## Crystals that contain tin: Drude plasma energy and basal-plane product of resistivity and mean free path

For 14 crystals that contain tin, we compute the Drude plasma energy and basal-plane product of resistivity and mean free path with r2SCAN, using the unnamed code, and collect the results in the table below. The mean atomic mass does not come from the calculations. It follows directly from the chemical formula.

```json
[
  {"crystal": "Si3Sn (I4/mmm)", "mean atomic mass (u)": 50.74, "Drude plasma energy (eV)": 14.156, "basal-plane product of resistivity and mean free path (×10⁻¹⁶ Ω m²)": 3.99},
  {"crystal": "Ni3CuSn2 (P6/mmm)", "mean atomic mass (u)": 79.51, "Drude plasma energy (eV)": 4.626, "basal-plane product of resistivity and mean free path (×10⁻¹⁶ Ω m²)": 27.15},
  {"crystal": "Sn2O (CdI2 type)", "mean atomic mass (u)": 84.47, "Drude plasma energy (eV)": 7.815, "basal-plane product of resistivity and mean free path (×10⁻¹⁶ Ω m²)": 7.45},
  {"crystal": "NiCuSn2 (P-3m1)", "mean atomic mass (u)": 89.91, "Drude plasma energy (eV)": 7.122, "basal-plane product of resistivity and mean free path (×10⁻¹⁶ Ω m²)": 8.59},
  {"crystal": "InCuSn (R-3m)", "mean atomic mass (u)": 99.03, "Drude plasma energy (eV)": 7.334, "basal-plane product of resistivity and mean free path (×10⁻¹⁶ Ω m²)": 11.19},
  {"crystal": "NiAgSn2 (P-3m1)", "mean atomic mass (u)": 101.00, "Drude plasma energy (eV)": 6.453, "basal-plane product of resistivity and mean free path (×10⁻¹⁶ Ω m²)": 9.63},
  {"crystal": "Ni3AuSn2 (P6/mmm)", "mean atomic mass (u)": 101.74, "Drude plasma energy (eV)": 4.666, "basal-plane product of resistivity and mean free path (×10⁻¹⁶ Ω m²)": 21.35},
  {"crystal": "AgPd2Sn (P4/mmm)", "mean atomic mass (u)": 109.86, "Drude plasma energy (eV)": 6.676, "basal-plane product of resistivity and mean free path (×10⁻¹⁶ Ω m²)": 8.85},
  {"crystal": "In2Ag2SnSb (P-4m2)", "mean atomic mass (u)": 114.31, "Drude plasma energy (eV)": 6.399, "basal-plane product of resistivity and mean free path (×10⁻¹⁶ Ω m²)": 13.01},
  {"crystal": "CoAuSn4 (P4/mmm)", "mean atomic mass (u)": 121.79, "Drude plasma energy (eV)": 4.939, "basal-plane product of resistivity and mean free path (×10⁻¹⁶ Ω m²)": 16.29},
  {"crystal": "NiAuSn2 (P-3m1)", "mean atomic mass (u)": 123.27, "Drude plasma energy (eV)": 6.439, "basal-plane product of resistivity and mean free path (×10⁻¹⁶ Ω m²)": 9.32},
  {"crystal": "NiAuSnSb (P3m1)", "mean atomic mass (u)": 124.03, "Drude plasma energy (eV)": 5.915, "basal-plane product of resistivity and mean free path (×10⁻¹⁶ Ω m²)": 10.32},
  {"crystal": "PdPtSn2 (P-3m1)", "mean atomic mass (u)": 134.73, "Drude plasma energy (eV)": 7.240, "basal-plane product of resistivity and mean free path (×10⁻¹⁶ Ω m²)": 8.13},
  {"crystal": "InAu2SnSb (P3m1)", "mean atomic mass (u)": 149.85, "Drude plasma energy (eV)": 7.549, "basal-plane product of resistivity and mean free path (×10⁻¹⁶ Ω m²)": 10.24}
]
```

As a rule, the table shows a lower Drude plasma energy for crystals whose basal-plane product of resistivity and mean free path is larger. Compared with NiAuSn2, InCuSn goes against the trend. It has a larger basal-plane product of resistivity and mean free path, 11.19 ×10⁻¹⁶ Ω m² instead of 9.32 ×10⁻¹⁶ Ω m², and still its Drude plasma energy of 7.334 eV is higher than the 6.439 eV of NiAuSn2. The largest basal-plane product of resistivity and mean free path we find is that of Ni3CuSn2, 27.15 ×10⁻¹⁶ Ω m², and the smallest basal-plane product of resistivity and mean free path is that of Si3Sn, 3.99 ×10⁻¹⁶ Ω m². The series NiCuSn2 8.59 ×10⁻¹⁶ Ω m², NiAgSn2 9.63 ×10⁻¹⁶ Ω m², NiAuSn2 9.32 ×10⁻¹⁶ Ω m² replaces one element by the next one down its group, yet the basal-plane product of resistivity and mean free path does not change in one direction throughout.